Density of states near the Fermi level and lattice parameter a of crystals with the bcc structure

Here are 10 crystals with the bcc structure, each with its density of states near the Fermi level and lattice parameter a as calculated with LDA in SIESTA.

```
crystal  DOS within 0.2 eV of the Fermi level (states/eV per atom)  a (Å)
Bi                                                           0.629  3.918
Pb                                                           0.558  3.895
Tl                                                           0.427  3.813
Sn                                                           0.561  3.741
In                                                           0.454  3.679
Zr                                                           1.542  3.490
Hf                                                           1.607  3.438
Pt                                                           0.915  3.101
Fe                                                           0.948  2.759
Co                                                           1.545  2.737
```

By lattice parameter a, Bi comes out on top with 3.918 Å and Co at the bottom with 2.737 Å. On the whole, the lattice parameter a drops as the density of states near the Fermi level rises, though not in every case. Bi and In run the other way. The density of states near the Fermi level of Bi, at 0.629 states/eV per atom, is higher than the 0.454 states/eV per atom of In, yet the lattice parameter a of Bi is larger, at 3.918 Å against 3.679 Å.